Listed below are 20 crystals of space group P4/mmm with their transverse speed of sound, longitudinal speed of sound and density of states near the Fermi level, calculated in GPAW 26.7.0 at the r2SCAN level.

\begin{tabular}{lrrr}
\hline
crystal & transverse speed of sound (km/s) & longitudinal speed of sound (km/s) & DOS within 0.2 eV of the Fermi level (states/eV per atom) \\
\hline
MnAl2 & 4.383 & 7.1 & 0.4 \\
MgAl & 4.056 & 7.0 & 0.4 \\
HfTaC2 & 4.010 & 6.6 & 0.3 \\
LiMg & 3.728 & 6.3 & 0.4 \\
TiGa & 3.531 & 6.1 & 0.6 \\
CoRu2W & 3.486 & 6.2 & 0.8 \\
ZrAl & 3.445 & 6.1 & 0.7 \\
TiIn & 2.974 & 5.2 & 0.7 \\
HfAl & 2.769 & 4.8 & 0.6 \\
NbCu & 2.494 & 5.3 & 0.8 \\
HfTaGe2 & 2.485 & 4.6 & 0.5 \\
In2AsP & 2.461 & 4.5 & 0.6 \\
MnIn2 & 2.171 & 3.7 & 0.5 \\
TaCu & 2.029 & 4.4 & 0.8 \\
Pt2SeS & 1.771 & 4.1 & 0.5 \\
HgCdTe2 & 1.611 & 3.1 & 0.4 \\
CaSnPb2 & 1.500 & 2.9 & 0.3 \\
NaPb & 1.499 & 2.7 & 0.4 \\
LiBi & 1.370 & 2.8 & 0.3 \\
LiPb & 1.309 & 2.6 & 0.3 \\
\hline
\end{tabular}

As a tendency, the crystals with the higher transverse speeds of sound also have the higher longitudinal speeds of sound. TiGa and CoRu2W depart from this tendency. The transverse speed of sound of TiGa is higher (3.531 km/s against 3.486 km/s), but its longitudinal speed of sound is lower (6.1 km/s against 6.2 km/s).